## Table of transverse speed of sound, mean nearest-neighbour distance and Young's modulus, crystals of space group C2/m

This table holds transverse speed of sound, mean nearest-neighbour distance and Young's modulus for 17 crystals of space group C2/m, all calculated in the unnamed plane-wave code at the PBEsol level.

| crystal | transverse speed of sound (km/s) | mean nearest-neighbour distance (Å) | Young's modulus (GPa) |
|---|---|---|---|
| YSc5N6 | 5.71 | 2.21 | 370.26 |
| Mg2VO3 | 5.18 | 2.07 | 285.99 |
| Ca3Zr2HfN6 | 4.71 | 2.29 | 322.05 |
| NbWSi4 | 4.65 | 2.63 | 394.98 |
| ScInN2 | 4.19 | 2.25 | 288.44 |
| Ca2Mg4TeS5 | 3.63 | 2.66 | 103.19 |
| Cr5W2 | 3.34 | 2.49 | 342.49 |
| Ti2Co3Pt2Ir | 3.16 | 2.62 | 326.61 |
| Ba2SrSi6 | 3.08 | 2.67 | 95.06 |
| AlGa2Ag3O6 | 2.78 | 1.98 | 146.04 |
| Ni2Pt2W | 2.57 | 2.59 | 302.47 |
| ZnCd2C3N6 | 2.41 | 1.50 | 75.04 |
| Ba2TaBiO6 | 2.36 | 2.16 | 122.05 |
| NaIn3Ag2S6 | 2.20 | 2.63 | 70.48 |
| GaInS3 | 2.13 | 2.42 | 54.38 |
| GeSn2Te4 | 1.49 | 2.94 | 37.89 |
| TlCu7O4 | 0.97 | 1.89 | 19.29 |

The largest mean nearest-neighbour distance in the table belongs to GeSn2Te4 (2.94 Å), the smallest to ZnCd2C3N6 (1.50 Å). Within these crystals, mean nearest-neighbour distance says little about Young's modulus.